For 16 films that contain oxygen, the table gives the maximum atomic spin moment and mean nearest-neighbour distance as calculated with PBE in the unnamed plane-wave code.

```
crystal           crystal structure                     film  max. spin moment of an atom (μB)  mean nearest-neighbour distance (Å)
SrEuO2(110)                  P4/mmm                    5.1 Å                             6.462                                2.389
MnZn2CdO4(110)                    –   9 Å, Mn at the surface                             3.981                                2.152
MnMoO4(001)                    P2/c                    9.9 Å                             3.848                                1.840
VMnO4(100)                   Pmn2_1                    5.7 Å                             2.980                                1.736
GaCoAgO3(100)                Pmn2_1                    6.0 Å                             2.351                                1.986
CdCoCu4O6(100)                    –   8 Å, Cd at the surface                             2.327                                1.925
Li2CrO3(010)                     Cc                    8.4 Å                             2.236                                1.827
CoCu2O3(100)                   Pmmn                    7.6 Å                             2.185                                1.861
La2NiSnO6(010)               P2_1/c                   11.6 Å                             1.538                                2.118
LiLa2RuO6(010)               P2_1/c                   11.6 Å                             1.457                                2.030
TiV3O8(001)                    Immm                    9.8 Å                             1.150                                1.869
TiRuO4(010)                    Cmmm                   13.3 Å                             0.911                                1.920
LiLaVO4(100)                 P4/nmm                    7.6 Å                             0.739                                2.005
Cu2P2O7(110)                   C2/m                   10.4 Å                             0.649                                1.613
MgCuO3(0001)                    R-3                   13.7 Å                             0.583                                1.936
Mg3Zn4Cu2O9(010)                  –  15 Å, Cu at the surface                             0.503                                1.950
```

The maximum atomic spin moment ranges from 0.503 μB for Mg3Zn4Cu2O9(010) to 6.462 μB for SrEuO2(110). The maximum atomic spin moment does not follow the mean nearest-neighbour distance in any evident way in this table. For MnMoO4(001), the mean nearest-neighbour distance is 1.840 Å and the maximum atomic spin moment is 3.848 μB. For TiV3O8(001), these are 1.869 Å and 1.150 μB. The mean nearest-neighbour distance is nearly the same, the maximum atomic spin moment clearly is not.